Formation energy, elastic constant C11, maximum zone-centre phonon frequency without LO shift and mean nearest-neighbour distance of crystals of three elements

The table below lists the formation energy, elastic constant C11, maximum zone-centre phonon frequency without LO shift and mean nearest-neighbour distance of 15 crystals of three elements, as calculated with PET-MAD-S 1.6 in UPET.

```
crystal                    formation energy (eV/atom)  C11 (GPa)  max. phonon at Γ, no LO shift (cm⁻¹)  mean nearest-neighbour distance (Å)
Ta2Nb3N5 (P-6m2)                                -1.37     534.94                                806.29                                 2.22
TaNbB2 (P4/mmm)                                 -0.69     428.09                                625.83                                 2.31
AlGa2N3 (P3m1)                                  -1.00     388.30                                761.95                                 1.92
NbMoN2 (P4/mmm)                                 -0.63     320.54                                367.45                                 2.19
ZrRuTe (half-Heusler)                           -0.76     225.22                                210.68                                 2.73
Zr2AlSb3 (P-4m2)                                -0.64     134.47                                269.30                                 2.92
InCu2Au (P-3m1)                                  0.12     111.61                                211.88                                 2.67
Au4BrN (I-4m2)                                   0.54      97.86                                491.51                                 2.23
MgAuSb (half-Heusler)                           -0.48      95.90                                193.23                                 2.81
In3Au2Pd (R3m)                                  -0.25      89.61                                174.07                                 2.72
GaIn2Sb3 (I-4m2)                                -0.22      79.66                                202.57                                 2.75
Al3SbAs4 (P-43m)                                -0.25      72.93                                332.12                                 2.51
InCuTe2 (P3m1)                                  -0.32      72.22                                194.92                                 2.65
GaInBi2 (P3m1)                                  -0.03      63.48                                174.71                                 2.80
AgHgH3 (cubic perovskite)                        0.74      48.87                               1226.03                                 2.10
```

The elastic constant C11 is highest for Ta2Nb3N5, at 534.94 GPa, and lowest for AgHgH3, at 48.87 GPa. A tendency can be seen in the table: a higher formation energy mostly comes with a lower elastic constant C11. InCu2Au and InCuTe2 form an exception: with formation energy values of 0.12 eV/atom and -0.32 eV/atom, the elastic constant C11 of InCu2Au (111.61 GPa) is higher than that of InCuTe2 (72.22 GPa).